Below are 15 crystals that contain manganese. Their volume per atom, formation energy and band gap on the k-point mesh were calculated with PBE+U. The program was VASP. Zero stands for any gap under 0.1 eV.

| crystal | volume per atom (Å³) | formation energy (eV/atom) | gap on the k-point mesh (eV) |
|---|---|---|---|
| Sr3MnRuO6 (R-3c) | 14.08 | -2.55 | 0.0 |
| LuMnAgO4 (Pbcm) | 13.01 | -2.24 | 0.0 |
| ErMn3Ni4O12 (Im-3) | 9.96 | -1.72 | 0.0 |
| Sr4Mn9O17 (C2) | 13.22 | -2.31 | 0.0 |
| Mn4Fe3SnO12 (Im-3) | 10.69 | -1.67 | 0.0 |
| Na2Mn3InO8 (R-3m) | 12.30 | -1.92 | 0.0 |
| Mn3AgF10 (Fddd) | 14.59 | -2.58 | 0.5 |
| CaMn2Al2O7 (C2/c) | 13.84 | -2.73 | 0.9 |
| K2Mn3O4 (C2/c) | 16.39 | -1.82 | 1.0 |
| Li2Mn3SnO8 (Cc) | 10.79 | -2.11 | 1.2 |
| CsMnCoF5 (Imma) | 17.70 | -2.72 | 1.7 |
| SrV2Mn2O8 (R-3) | 13.19 | -2.51 | 2.7 |
| MnFeW2O8 (C2/m) | 15.03 | -2.04 | 3.2 |
| Cs4Mn3NiF12 (R-3m) | 17.85 | -2.92 | 4.3 |
| Cs2CaMnF6 (P4/mmm) | 18.10 | -3.38 | 4.8 |

Crystals with a larger volume per atom mostly have a larger band gap on the k-point mesh as well. Not every pair follows the trend. For Sr3MnRuO6, the volume per atom is 14.08 Å³ and the band gap on the k-point mesh is 0.0 eV. For Li2Mn3SnO8, they are 10.79 Å³ and 1.2 eV. So Sr3MnRuO6 has the larger volume per atom but the smaller band gap on the k-point mesh. The mean band gap on the k-point mesh is 3.6 eV for the 3 crystals that contain caesium. It is 0.8 eV for the others.